Here are 13 crystals of space group I-4 with their mean nearest-neighbour distance, minimum optical phonon frequency and formation energy. Every value was computed with PBEsol, and the runs were done in VASP.

```
crystal     mean nearest-neighbour distance (Å)  min. optical phonon at Γ (cm⁻¹)  formation energy (eV/atom)
BAsO4                                     1.513                           203.32                     -1.7628
HfSi4C5                                   1.915                           200.20                     -0.1398
Si9C                                      2.130                           179.47                      0.0502
LiPbBO4                                   1.633                           160.79                     -1.7527
GaNO4                                     1.460                           159.63                     -0.7193
Be2GeSnP4                                 2.225                           111.75                     -0.2426
Al5BiP4                                   2.404                            91.86                     -0.3990
TiSnS4                                    2.288                            72.94                     -0.6680
Li2AlGaSe4                                2.432                            69.26                     -0.9711
HfSnS4                                    2.391                            62.98                     -0.7361
Ga4SbAs5                                  2.496                            60.74                     -0.1034
HfSnSe4                                   2.520                            39.92                     -0.5682
HfSnTe4                                   2.735                            26.42                     -0.1860
```

On the whole, the mean nearest-neighbour distance and the minimum optical phonon frequency run against each other: where the mean nearest-neighbour distance is larger, the minimum optical phonon frequency tends to be lower. An exception to this trend shows up with HfSi4C5 and GaNO4. Although HfSi4C5 has the larger mean nearest-neighbour distance of the two (1.915 Å against 1.460 Å), its minimum optical phonon frequency is higher, at 200.20 cm⁻¹ against 159.63 cm⁻¹. For the 3 entries that contain oxygen, the mean minimum optical phonon frequency comes to 174.58 cm⁻¹, while the remaining crystals average 91.55 cm⁻¹. The highest minimum optical phonon frequency belongs to BAsO4 and the lowest minimum optical phonon frequency to HfSnTe4, with 203.32 cm⁻¹ and 26.42 cm⁻¹ respectively.